Calculations with LDA in SIESTA gave effective electron mass, formation energy and mean nearest-neighbour distance for 8 crystals of three elements. The table collects the results.

```
crystal,structure,electron mass (mₑ),formation energy (eV/atom),mean nearest-neighbour distance (Å)
Cu4ICl3,P-43m,0.2,-0.435,2.32
Zn5HgSe6,Pm,0.1,-0.489,2.45
Zn7SeS6,Imm2,0.2,-0.924,2.30
KLiTe,P4/nmm,0.2,-1.171,3.01
CdSnO3,R-3,0.2,-1.826,2.09
SrSb2O6,P-31m,0.4,-2.094,2.08
HfSiO4,P321,1.0,-3.281,1.74
ScNbO4,Pc,1.6,-3.573,1.98
```

The formation energy ranges from -3.573 eV/atom for ScNbO4 to -0.435 eV/atom for Cu4ICl3. Crystals with a larger effective electron mass mostly have a lower formation energy. The rule has exceptions. The tendency fails for Cu4ICl3 and Zn5HgSe6. The effective electron mass is 0.2 mₑ for Cu4ICl3 and 0.1 mₑ for Zn5HgSe6. The formation energy is -0.435 eV/atom for Cu4ICl3 and -0.489 eV/atom for Zn5HgSe6, so that of Cu4ICl3 is higher. Averaged over the 4 crystals that contain oxygen, the formation energy is -2.694 eV/atom. Averaged over the others, it is -0.755 eV/atom.